The table below lists the work function and density of states near the Fermi level of 11 films that contain ruthenium. All values were calculated with PW91 in VASP 6.6.1. The crystal structures had been relaxed with PBEsol before these calculations.

```
crystal,crystal structure,film,work function (eV),DOS within 0.2 eV of the Fermi level (states/eV per atom)
Co2Ru(0001),–,"12 Å, Ru at the surface",5.27,1.2
NiRuSi4(101),P4/mmm,12.7 Å,5.02,0.3
TiCuRu2(110),P4/mmm,4.3 Å,4.13,1.0
Mg3RuC4(100),Immm,8.5 Å,3.76,0.4
AlCuRu2(100),Pmn2_1,8.6 Å,4.86,0.9
Al2RhRu(110),–,"10 Å, Al at the surface",4.76,0.6
Ru2AsP(010),Pmn2_1,16.9 Å,4.62,0.7
V2CoRuGe2(100),Pmn2_1,9.4 Å,4.65,1.0
RuO2(110),I4_1/amd,6.7 Å,4.78,0.9
Al6Rh5Ru5Ge4(110),–,"10 Å, Ge at the surface",4.82,0.5
RhRu(11-20),R-3m,5.3 Å,4.73,1.5
```

The work function ranges from 3.76 eV for Mg3RuC4(100) to 5.27 eV for Co2Ru(0001). The density of states near the Fermi level and the work function appear to vary independently of each other within this set.